Table of densities of states near the Fermi level for crystals that contain magnesium

The table lists the densities of states near the Fermi level of 15 crystals that contain magnesium, as calculated with r2SCAN+rVV10 in VASP. Relaxation of the crystal structures had been carried out with PBEsol before these calculations. The column of mean atomic mass is taken from the formulae and does not depend on the calculations.

| crystal | structure | DOS within 0.2 eV of the Fermi level (states/eV per atom) | mean atomic mass (u) |
|---|---|---|---|
| MgSiBi2 | P3m1 | 0.404 | 118 |
| MgHg | R-3m | 0.360 | 112 |
| MgAu | R-3m | 0.305 | 111 |
| Mg2Bi | Amm2 | 0.363 | 86 |
| Mg2CdCu3Sb4 | P-42m | 0.372 | 84 |
| MgHfSi | P6_3/mmc | 0.592 | 77 |
| Mg2Hf | cubic Laves | 1.443 | 76 |
| MgAg | R-3m | 0.292 | 66 |
| CeMg2 | cubic Laves | 2.179 | 63 |
| LuMg6Hf | P-6m2 | 0.561 | 62 |
| Mg4SiPb | R3m | 0.304 | 55 |
| MgNi | CsCl type | 0.568 | 41 |
| MgTi | CsCl type | 0.727 | 36 |
| MgCuO2 | P3m1 | 0.428 | 30 |
| MgNiH2 | P4/mmm | 0.167 | 21 |

With 2.179 states/eV per atom, the density of states near the Fermi level of CeMg2 is the highest in the table. That of MgNiH2, 0.167 states/eV per atom, is the lowest. The mean atomic mass and the density of states near the Fermi level vary largely independently of each other in the table.